**Calculated net spin moment per atom and mean nearest-neighbour distance of films with (110) faces that contain cobalt**

The following table collects calculated values of the net spin moment per atom and mean nearest-neighbour distance for 17 films with (110) faces that contain cobalt. Each value was obtained with PBEsol, as implemented in VASP 6.6.1.

| crystal | crystal structure | film | net moment per atom (μB) | mean nearest-neighbour distance (Å) |
|---|---|---|---|---|
| BeCo(110) | CsCl type | 7.3 Å | 0.28 | 2.208 |
| Co(110) | fcc | 7.3 Å | 1.68 | 2.345 |
| AlCo2Pt(110) | – | 8 Å, Pt at the surface | 0.61 | 2.454 |
| Fe2CoNi(110) | Pmmm | 8.1 Å | 1.88 | 2.435 |
| Co3Cu2Si4(110) | – | 11 Å, Cu at the surface | 0.05 | 2.254 |
| FeCo2Pt(110) | – | 8 Å, Pt at the surface | 1.64 | 2.413 |
| Co5Pd(110) | P4/mmm | 3.6 Å | 1.58 | 2.331 |
| CoPt2Mo(110) | – | 8 Å, Mo at the surface | 0.22 | 2.578 |
| MnCo(110) | CsCl type | 7.9 Å | 1.94 | 2.365 |
| Fe4Co(110) | I4/m | 8.9 Å | 2.50 | 2.397 |
| HfCo(110) | CsCl type | 8.8 Å | 0.00 | 2.562 |
| Co2NiPd(110) | Pmmm | 4.2 Å | 1.18 | 2.399 |
| Fe3Co2Ni5(110) | – | 9 Å, Co at the surface | 1.48 | 2.411 |
| AlCo3Pt2(110) | – | 11 Å, Al at the surface | 0.84 | 2.551 |
| MnGaCo2(110) | Heusler | 6.0 Å | 1.13 | 2.385 |
| AlCoCu(110) | half-Heusler | 7.7 Å | 0.48 | 2.348 |
| CoCuAg2(110) | P4mm | 5.8 Å | 0.43 | 2.504 |

The mean nearest-neighbour distance ranges from 2.208 Å for BeCo(110) to 2.578 Å for CoPt2Mo(110). The net spin moment per atom and the mean nearest-neighbour distance appear to vary independently of each other within this set.